The table below lists the minimum direct gap, ionisation energy and electron affinity of 6 sheets that contain tellurium, all calculated with PBEsol in GPAW. These runs used structures relaxed previously with PBE+D3(BJ).

```json
[
  {"crystal": "In2Te5", "form": "single layer", "minimum direct gap (eV)": 1.3, "ionisation energy (eV)": 5.0, "electron affinity (eV)": 3.964},
  {"crystal": "InTe", "form": "3 layers", "minimum direct gap (eV)": 0.7, "ionisation energy (eV)": 4.9, "electron affinity (eV)": 4.244},
  {"crystal": "BiSbTe3", "form": "single layer", "minimum direct gap (eV)": 1.0, "ionisation energy (eV)": 5.1, "electron affinity (eV)": 4.334},
  {"crystal": "Bi2TeSe2", "form": "3 layers", "minimum direct gap (eV)": 0.6, "ionisation energy (eV)": 5.3, "electron affinity (eV)": 4.681},
  {"crystal": "BiSbTeSe2", "form": "2 layers", "minimum direct gap (eV)": 0.5, "ionisation energy (eV)": 5.3, "electron affinity (eV)": 4.830},
  {"crystal": "CdMoTeO6", "form": "2 layers", "minimum direct gap (eV)": 3.0, "ionisation energy (eV)": 7.9, "electron affinity (eV)": 5.071}
]
```

- Taken across the table, the crystals with the larger electron affinity mostly show the higher ionisation energy too.
- Compare InTe and In2Te5. Although InTe has the larger electron affinity (4.244 eV, with 3.964 eV for In2Te5), its ionisation energy is lower, at 4.9 eV against 5.0 eV.
- For ionisation energy, the extremes are CdMoTeO6 at 7.9 eV and InTe at 4.9 eV, the former being the highest and the latter the lowest in the set.